Computed Poisson's ratio, elastic constant C11 and elastic constant C12 for crystals that contain nitrogen

For this table we took 8 crystals that contain nitrogen and ran PBEsol calculations in VASP to get their Poisson's ratio, elastic constant C11 and elastic constant C12.

```
crystal    structure  Poisson's ratio  C11 (GPa)  C12 (GPa)
BeAl2SiN4      I-42m            0.233        312        154
AgNO3            R3c            0.349         59         35
CsYCdN2        P-4m2            0.335         99         54
TiMoN2         P-3m1            0.223        562        197
LuTiN2        P4/mmm            0.199        459        149
AlGaIn2N4      P-42m            0.298        220        132
Ga3P2N         I-4m2            0.258        202         42
Pd2NCl         P-4m2            0.407        183         57
```

As a tendency rather than a strict rule, the crystals with the higher elastic constants C11 also had the higher elastic constants C12. Take LuTiN2 and BeAl2SiN4. LuTiN2 had a higher elastic constant C11 (459 GPa vs. 312 GPa) but a lower elastic constant C12 (149 GPa vs. 154 GPa), which went against the trend.